## Crystals of space group R3m compared by minimum direct gap and density

We calculated the minimum direct gap and density for 16 crystals of space group R3m, using rev-vdW-DF2 in Quantum ESPRESSO, and collected the results in the table that follows. Unlike the other columns, the mean atomic mass follows from the formula alone.

```
crystal	minimum direct gap (eV)	mean atomic mass (u)	density (g/cm³)
AuBiNCl	0.6	113.85	9.548
WTe2	1.1	146.35	9.406
GeBi2Te3Se	0.3	136.05	7.484
GeBi2Se4	0.4	115.21	7.021
Mo4Se7S	1.3	80.72	6.612
InBi3S6	0.7	93.41	6.134
GeSb2Te3S	0.3	104.43	6.010
MoSeS	1.6	68.99	5.988
PbIBr	2.3	138.00	5.858
TiPbSeC	0.8	86.51	5.845
InSe	0.2	96.90	5.382
ZnPbS2	1.6	84.17	5.349
Ga2TeSe	0.3	86.50	5.171
GeSb2S4	0.2	63.48	4.524
BAsN2	1.4	28.44	3.849
BN	4.7	12.41	2.322
```

The mean atomic mass and the density go the same way on the whole, in that the higher the one, the higher the other, as a rule rather than without fail. Compare InSe with Mo4Se7S. The mean atomic mass is higher for InSe (96.90 u against 80.72 u), but the density of InSe is lower (5.382 g/cm³ against 6.612 g/cm³). The volume per atom explains it: 29.89 Å³ for InSe against 20.27 Å³ for Mo4Se7S. That outweighs the heavier atoms of InSe, so InSe ends up less dense.